The table gives calculated values of the band gaps for 10 crystals of three elements. The calculations were done in VASP with HSE06. A separate method, PBE+D3(BJ), was used to relax the crystal structures before these calculations were made. It should be said that the mean atomic mass is taken from the formula and not from the calculations.

| crystal | mean atomic mass (u) | band gap (eV) |
|---|---|---|
| SiSn3Te8 (P-3m1) | 117.1 | 0.000 |
| AlB6Sb7 (Fmm2) | 67.4 | 0.000 |
| Ti2Se3S (P3m1) | 60.8 | 0.000 |
| MnBi2Te4 (R-3m) | 140.5 | 0.728 |
| Sn4Se3S5 (P3m1) | 72.7 | 1.207 |
| NbSe2Br2 (P-1) | 82.1 | 1.736 |
| Sn3SeS5 (R3) | 66.2 | 1.864 |
| TiBr2Cl2 (P2) | 55.7 | 2.835 |
| ScB5N6 (P-62m) | 15.3 | 3.764 |
| AlB6N7 (Fmm2) | 13.6 | 4.412 |

When the crystals are compared, those with a larger band gap usually show a lower mean atomic mass, though there may be exceptions. An exception is NbSe2Br2: its band gap is larger than that of Ti2Se3S (1.736 eV against 0.000 eV), yet its mean atomic mass is higher (82.1 u against 60.8 u).